**Crystals that contain niobium: shear modulus, Poisson's ratio and minimum optical phonon frequency**

For 9 crystals that contain niobium, the shear modulus, Poisson's ratio and minimum optical phonon frequency were calculated with r2SCAN. The calculations were done in the unnamed code. The table shows the results.

```
crystal             shear modulus (GPa)  Poisson's ratio  min. optical phonon at Γ (cm⁻¹)
TaNb2W (Heusler)                  55.52           0.3807                              142
HfNbGe2 (P4/mmm)                  61.30           0.3027                               77
NbPt3 (Cu3Au type)                77.55           0.3684                              101
Nb2W3 (I4/mmm)                   103.64           0.3211                              105
NbGe2 (I4/mmm)                   124.64           0.1765                              155
Zr2TiNbN4 (P-6m2)                148.33           0.2742                              111
HfNb2CN2 (P-3m1)                 167.93           0.2486                              104
TaNb3N4 (P-6m2)                  218.25           0.2355                              111
Ti2TaNbC4 (P4/mmm)               222.71           0.1998                              136
```

The shear modulus and the Poisson's ratio seem to move in opposite directions. There may be exceptions to this. One exception can be seen when HfNb2CN2 is compared with NbGe2. HfNb2CN2 has the higher shear modulus, 167.93 GPa against 124.64 GPa. But its Poisson's ratio is higher, 0.2486 against 0.1765.